# Films with (100) faces: density of states near the Fermi level and work function

Each of the 19 films with (100) faces in the table was calculated with PBEsol in VASP 6.6.1, and the rows give the resulting density of states near the Fermi level and work function.

| crystal | crystal structure | film | DOS within 0.2 eV of the Fermi level (states/eV per atom) | work function (eV) |
|---|---|---|---|---|
| Cs2Rb3O10(100) | – | 10 Å, Cs at the surface | 1.915 | 3.5 |
| CoNi3(100) | I4/mmm | 3.5 Å | 1.521 | 5.0 |
| AlGaNi4Re2(100) | C2/m | 7.1 Å | 1.337 | 4.8 |
| Co2Si(100) | Pnma | 7.2 Å | 1.155 | 4.5 |
| ZrFe2Si2(100) | I4/mmm | 5.7 Å | 1.074 | 4.7 |
| Ti2VMoN2(100) | Imm2 | 4.0 Å | 0.919 | 3.6 |
| BaNiS2(100) | P4/nmm | 4.3 Å | 0.897 | 4.0 |
| CoCu2(100) | I4/mmm | 4.9 Å | 0.772 | 4.5 |
| Sc2InNi2(100) | – | 7 Å, Ni at the surface | 0.738 | 3.4 |
| TiMoSi3Ge(100) | C2 | 6.2 Å | 0.685 | 4.4 |
| CaCo2Si2(100) | I4/mmm | 7.7 Å | 0.607 | 4.1 |
| Ba5Mg3Ag2Ge5(100) | – | 12 Å, Ag at the surface | 0.603 | 2.9 |
| CsMnP(100) | P4/nmm | 5.7 Å | 0.588 | 2.2 |
| CoMo2S4(100) | C2/m | 11.0 Å | 0.581 | 3.9 |
| Si5Ge3C2(100) | I-4m2 | 5.4 Å | 0.490 | 4.9 |
| CoCuSi2(100) | Pmn2_1 | 10.2 Å | 0.454 | 4.8 |
| NiRuSi4(100) | C2/m | 6.2 Å | 0.450 | 5.1 |
| TaSiAs(100) | P4/nmm | 10.4 Å | 0.443 | 4.5 |
| CaN2(100) | I4/mmm | 7.1 Å | 0.400 | 2.5 |

Sorting by density of states near the Fermi level does not put the work function values into any recognisable order. CaCo2Si2(100) and Ba5Mg3Ag2Ge5(100) have nearly the same density of states near the Fermi level, 0.607 states/eV per atom and 0.603 states/eV per atom, but clearly different work function: 4.1 eV against 2.9 eV. The highest density of states near the Fermi level in this set belongs to Cs2Rb3O10(100) (1.915 states/eV per atom) and the lowest to CaN2(100) (0.400 states/eV per atom).